The maximum gap near the Fermi level and change in volume per atom in this table came from r2SCAN calculations run in VASP, one for each of the 10 hafnium-doped crystals.

| crystal | crystal structure | defect | max. gap near the Fermi level (eV) | change in volume (%) |
|---|---|---|---|---|
| ZrGe3O8 | Immm | Hf-doped, cell of 24 atoms | 2.42 | 3.649 |
| ZnO | wurtzite | Hf-doped, cell of 36 atoms | 1.21 | 3.373 |
| SrTiO3 | cubic perovskite | Hf-doped, cell of 35 atoms | 2.43 | 2.186 |
| WO3 | P4/nmm | Hf-doped, cell of 32 atoms | 1.49 | 2.168 |
| InAs | zinc blende | Hf-doped, cell of 54 atoms | 0.23 | 0.592 |
| ScAl3N4 | Cm | Hf-doped, cell of 32 atoms | 3.13 | 0.554 |
| Sc5In2N7 | C2/m | Hf-doped, cell of 28 atoms | 1.27 | 0.098 |
| LuYTa2O8 | P2 | Hf-doped, cell of 24 atoms | 4.34 | 0.015 |
| YAsO4 | I4_1/a | Hf-doped, cell of 24 atoms | 1.93 | -2.147 |
| ThPtSn | half-Heusler | Hf-doped, cell of 24 atoms | 0.78 | -2.303 |

Put side by side, change in volume per atom and maximum gap near the Fermi level showed no clear relation for these crystals. Averaged over the 6 crystals that contain oxygen, the change in volume per atom came to 1.541 %, and over the rest to -0.265 %. Looking down the change in volume per atom column, Hf-doped ZrGe3O8 came out on top with 3.649 %, while Hf-doped ThPtSn was at the other end with -2.303 %.